For 7 crystals that contain vanadium I ran HSEsol calculations in VASP 6.6.1. The table gives the resulting net spin moments per atom. Before computing the values, I relaxed the structures with r2SCAN. The mean atomic mass column comes straight from the formula.

```json
[
  {"crystal": "VCuBr2F", "structure": "P2/m", "net moment per atom (μB)": 0.60, "mean atomic mass (u)": 59},
  {"crystal": "HfVO4", "structure": "P-42_1m", "net moment per atom (μB)": 0.17, "mean atomic mass (u)": 49},
  {"crystal": "VCrO4", "structure": "Cmcm", "net moment per atom (μB)": 0.50, "mean atomic mass (u)": 28},
  {"crystal": "TiVO4", "structure": "Pnc2", "net moment per atom (μB)": 0.17, "mean atomic mass (u)": 27},
  {"crystal": "HfVO4", "structure": "I4_1md", "net moment per atom (μB)": 0.17, "mean atomic mass (u)": 49},
  {"crystal": "VInO3", "structure": "R3c", "net moment per atom (μB)": 0.40, "mean atomic mass (u)": 43},
  {"crystal": "Nb2VWO8", "structure": "Cmm2", "net moment per atom (μB)": 0.24, "mean atomic mass (u)": 46}
]
```

I find no clear relation between the mean atomic mass and the net spin moment per atom in this table.